Each of the 10 elemental crystals in the table was calculated with PBE+SOC in VASP, and the rows give the resulting density and volume per atom.

```json
[
  {"crystal": "Rh (bcc)", "density (g/cm³)": 11.79, "volume per atom (Å³)": 14.50},
  {"crystal": "Bi (bcc)", "density (g/cm³)": 10.70, "volume per atom (Å³)": 32.43},
  {"crystal": "Ga (bcc)", "density (g/cm³)": 6.03, "volume per atom (Å³)": 19.21},
  {"crystal": "Zr (bcc)", "density (g/cm³)": 6.63, "volume per atom (Å³)": 22.84},
  {"crystal": "K (bcc)", "density (g/cm³)": 0.88, "volume per atom (Å³)": 74.08},
  {"crystal": "Sb (bcc)", "density (g/cm³)": 7.44, "volume per atom (Å³)": 27.18},
  {"crystal": "Be (bcc)", "density (g/cm³)": 1.91, "volume per atom (Å³)": 7.83},
  {"crystal": "B (R-3m)", "density (g/cm³)": 2.48, "volume per atom (Å³)": 7.24},
  {"crystal": "As (bcc)", "density (g/cm³)": 6.51, "volume per atom (Å³)": 19.11},
  {"crystal": "Y (bcc)", "density (g/cm³)": 4.49, "volume per atom (Å³)": 32.87}
]
```

No crystal here exceeds K in volume per atom, which reaches 74.08 Å³, and none falls below B, which comes to 7.24 Å³. Sorting by volume per atom does not put the density values into any recognisable order. Density is the mean atomic mass divided by the volume per atom. With the mass in u and the volume in Å³, multiplying by 1.6605 gives the density in g/cm³.